### Calculated density, volume per atom and band gap of crystals that contain oxygen

Calculated values (SCAN, VASP) of the density, volume per atom and band gap for 11 crystals that contain oxygen follow.

```
crystal          structure  density (g/cm³)  volume per atom (Å³)  band gap (eV)
HgO            zinc blende             10.1                 17.80            0.0
BiO2              fluorite              9.9                 13.54            0.0
PbSbO3    cubic perovskite              8.7                 14.33            0.0
InHgSnO4            Pmc2_1              8.6                 13.81            0.0
LiTlO2            I4_1/amd              8.5                 11.84            0.6
La2PdO4             I4/mmm              7.2                 14.75            0.0
ScInO3              Pna2_1              5.8                 11.83            3.3
MgGa2O4             spinel              5.2                 10.34            4.0
YAlO3                  R3m              4.6                 11.73            4.5
CaMoO4              I4_1/a              4.3                 12.85            3.7
K2MgO2                Immm              2.5                 17.84            1.5
```

As a rule, a higher density goes with a smaller band gap, though not in every case. MgGa2O4 goes against this: its density is higher than that of K2MgO2 (5.2 g/cm³ against 2.5 g/cm³), yet its band gap is larger (4.0 eV against 1.5 eV). Density ranges from 2.5 g/cm³ for K2MgO2 to 10.1 g/cm³ for HgO.